## Results for crystals of space group I4/mmm that contain nickel: density of states near the Fermi level, density and mean nearest-neighbour distance

The values of density of states near the Fermi level, density and mean nearest-neighbour distance shown here for 17 crystals of space group I4/mmm that contain nickel were obtained from calculations with HSE06, run in the unnamed plane-wave code. The mean atomic mass in the table comes from the formula of each crystal rather than from the calculations.

```
crystal	DOS within 0.2 eV of the Fermi level (states/eV per atom)	density (g/cm³)	mean nearest-neighbour distance (Å)	mean atomic mass (u)
InNiSn	0.27	8.394	2.6953	97
NiCu3	0.29	8.991	2.5200	62
V3Ni2	0.63	7.602	2.4914	54
Al2Ni5Cu	0.46	7.681	2.4848	51
InNi4Sn2Sb	0.49	8.350	2.5758	89
MnCo5Ni2	0.26	8.220	2.5538	58
InNi3	0.48	9.558	2.5729	73
NiCu2	0.39	9.048	2.4973	62
LiNi8	0.34	7.953	2.4672	53
Al2Ni5Pt	0.18	9.480	2.5401	68
Fe2NiPt5	0.34	16.593	2.7124	143
InNi2Cu	0.24	9.405	2.5922	74
NbAl5Ni2	0.18	5.189	2.4819	43
SrNi2Ge2	0.43	6.489	2.5368	70
NiAuSn	0.45	12.025	2.6819	125
V7Ni	0.59	6.825	2.5073	52
Ni8W	0.55	11.042	2.4730	73
```

- As a rule, though not without exceptions, the mean atomic mass is higher for crystals whose mean nearest-neighbour distance is larger.
- A departure from this pattern is seen for MnCo5Ni2 and Ni8W. Their mean nearest-neighbour distances are 2.5538 Å and 2.4730 Å, so MnCo5Ni2 has the larger mean nearest-neighbour distance, but the mean atomic masses are 58 u and 73 u, so the mean atomic mass of MnCo5Ni2 is lower.
- The largest mean nearest-neighbour distance in the table belongs to Fe2NiPt5 (2.7124 Å), the smallest to LiNi8 (2.4672 Å).